The table lists elastic constant C11, density and elastic constant C13 for 8 crystals that contain nitrogen, calculated at the PBEsol level with the unnamed plane-wave code.

| crystal | structure | C11 (GPa) | density (g/cm³) | C13 (GPa) |
|---|---|---|---|---|
| Al5GaAs3N3 | P3m1 | 156 | 4.11 | 72 |
| Sc4GaN5 | I4/m | 382 | 4.89 | 122 |
| GaInN2 | P3m1 | 249 | 6.59 | 93 |
| Zr2TiN3 | P-3m1 | 481 | 6.87 | 188 |
| Zr2NbC2N | P-3m1 | 508 | 7.33 | 170 |
| CaHfN2 | I4_1/amd | 386 | 8.11 | 84 |
| NbMoN2 | P6_3/mmc | 623 | 8.81 | 202 |
| HfTi2MoN4 | P4mm | 507 | 8.82 | 128 |

In general, the density is higher where the elastic constant C11 is higher. The tendency does not hold for Sc4GaN5 and GaInN2. With a higher elastic constant C11 (382 GPa against 249 GPa), Sc4GaN5 still has a lower density (4.89 g/cm³ against 6.59 g/cm³). For the 3 crystals that contain gallium, the mean density comes to 5.20 g/cm³, while the other crystals give 7.99 g/cm³. The densities span 4.11 g/cm³ (Al5GaAs3N3) to 8.82 g/cm³ (HfTi2MoN4).